Computed elastic constant C12, transverse speed of sound and birefringence of crystals that contain scandium

For 10 crystals that contain scandium, the elastic constant C12, transverse speed of sound and birefringence were computed at the PBE level with VASP. The values are given in the table.

| crystal | structure | C12 (GPa) | transverse speed of sound (km/s) | birefringence, extraordinary less ordinary index |
|---|---|---|---|---|
| ScInO3 | R32 | 139.29 | 3.51 | -0.0806 |
| ScAl2InN4 | I-4 | 129.28 | 4.04 | -0.0575 |
| ScGaN2 | R-3m | 127.22 | 4.03 | -0.0566 |
| ScN | zinc blende | 124.99 | 3.67 | 0.0000 |
| ScAlN2 | R-3m | 122.39 | 5.96 | -0.0247 |
| Sc2ZnO4 | spinel | 109.54 | 4.17 | 0.0000 |
| ScGaN2 | P3m1 | 106.52 | 3.61 | -0.0507 |
| Sc2Ti2O7 | Fd-3m | 104.71 | 4.80 | 0.0000 |
| BaSc2B2O7 | R32 | 48.64 | 2.46 | -0.0084 |
| Rb2KScH6 | Fm-3m | 8.34 | 2.36 | 0.0000 |

The birefringence of ScGaN2 (P3m1) (-0.0507) and that of Sc2Ti2O7 (0.0000) differed clearly, although their elastic constant C12 was nearly the same, at 106.52 GPa and 104.71 GPa. Crystals with a higher elastic constant C12 mostly showed a lower birefringence. The tendency did not hold for ScN compared with ScGaN2 (P3m1): with a higher elastic constant C12 (124.99 GPa against 106.52 GPa), ScN had a higher birefringence, 0.0000 against -0.0507.